Crystals that contain lead and their computed formation energy and band gap

The table lists formation energy and band gap for 6 crystals that contain lead. All values were calculated with PW91 in SIESTA.

```
crystal	formation energy (eV/atom)	band gap (eV)
HfSnPb2O6 (R3m)	-2.082	2.8
Pb8Se5S3 (C2/m)	-0.642	0.6
La2AgAu4Pb (R-3m)	-0.558	0.0
Li2MgPb (P6_3/mmc)	-0.239	0.0
PbSnS2 (Pmm2)	-0.629	0.0
SrSi2Pb2 (P-3m1)	-0.032	0.0
```

As a tendency, a larger band gap goes with a lower formation energy.